### Computed lattice parameter a and formation energy of crystals of space group P-3m1 that contain nitrogen

Here are lattice parameter a and formation energy for 7 crystals of space group P-3m1 that contain nitrogen. The calculations used rVV10 and were carried out in the unnamed code. Unlike the other columns, the mean atomic mass needs no calculation. It is fixed by the formula. These calculations do not show whether each crystal can be made. Some of them exist only on paper.

```
crystal    a (Å)  formation energy (eV/atom)  mean atomic mass (u)
ZnCdC2N4  3.4303                      -0.030                 32.23
YAlBN3    3.0769                      -0.069                 28.12
AlGaBN3   3.0187                      -0.220                 24.92
ScBN2     2.9663                      -0.171                 20.95
B2SbN     2.8244                       0.551                 39.35
B2AsN     2.7232                       0.045                 27.64
InBN2     2.6517                       0.315                 38.41
```

Crystals with a higher mean atomic mass mostly have a higher formation energy as well. Compare ZnCdC2N4 with B2AsN. The mean atomic mass of ZnCdC2N4, 32.23 u, is higher than the 27.64 u of B2AsN. The formation energy of ZnCdC2N4, -0.030 eV/atom, is lower than the 0.045 eV/atom of B2AsN. This goes against the tendency. The formation energy ranges from -0.220 eV/atom for AlGaBN3 to 0.551 eV/atom for B2SbN.